For 11 crystals that contain strontium, the minimum direct gap and density were calculated with VASP 6.6.1 at the RPBE level. The results are given in the table.

<table>
<tr><th>crystal</th><th>minimum direct gap (eV)</th><th>density (g/cm³)</th></tr>
<tr><td>BaSrHf2O6 (P4/mmm)</td><td>4.0</td><td>7.6</td></tr>
<tr><td>BaSrHf2O6 (Pmm2)</td><td>4.0</td><td>7.6</td></tr>
<tr><td>SrHfAl2O6 (R32)</td><td>3.7</td><td>6.4</td></tr>
<tr><td>BaSrZr2O6 (Pmm2)</td><td>3.5</td><td>5.5</td></tr>
<tr><td>Sr2HfSnO6 (P4/m)</td><td>3.5</td><td>6.6</td></tr>
<tr><td>Sr2ZrO4 (I4/mmm)</td><td>3.4</td><td>4.8</td></tr>
<tr><td>SrMgTi2O6 (Fm-3m)</td><td>1.9</td><td>4.2</td></tr>
<tr><td>SrTi2PbO6 (Fm-3m)</td><td>1.8</td><td>6.4</td></tr>
<tr><td>SrCaTi2O6 (Fm-3m)</td><td>1.8</td><td>4.3</td></tr>
<tr><td>BaSrTi2O6 (Fm-3m)</td><td>1.7</td><td>5.3</td></tr>
<tr><td>SrTiAl2O6 (I-42m)</td><td>1.6</td><td>4.5</td></tr>
</table>

The mean density is 7.0 g/cm³ for the 4 crystals that contain hafnium and 5.0 g/cm³ for those that do not. A higher density is, in most cases, accompanied by a larger minimum direct gap. BaSrTi2O6 goes against this: its density is higher than that of SrMgTi2O6 (5.3 g/cm³ against 4.2 g/cm³), yet its minimum direct gap is smaller (1.7 eV against 1.9 eV).

With RPBE, volumes are generally obtained slightly too large, and densities correspondingly slightly too low. Whether all of these crystals can be made is not shown by calculations of this kind, and some of them exist only on paper.